For 6 crystals of space group I-4m2 that contain germanium I calculated the band gap, density and lattice parameter a with AM05, using SIESTA, and collected the results below. Mean atomic mass is listed for reference. It follows from the formula.

| crystal | mean atomic mass (u) | band gap (eV) | density (g/cm³) | a (Å) |
|---|---|---|---|---|
| TiGeO4 | 30.75 | 2.6 | 4.519 | 3.724 |
| Si5Ge | 35.51 | 0.5 | 2.839 | 3.889 |
| Si2Ge3Sn | 65.46 | 0.3 | 4.546 | 4.066 |
| Si2Ge3Pb | 80.21 | 0.0 | 5.379 | 4.096 |
| Ag2PdGeO4 | 57.35 | 0.0 | 7.879 | 4.555 |
| SiGe | 50.36 | 0.0 | 5.035 | 4.938 |

On the whole, band gap goes down as lattice parameter a goes up: where the lattice parameter a is larger, the band gap tends to be smaller.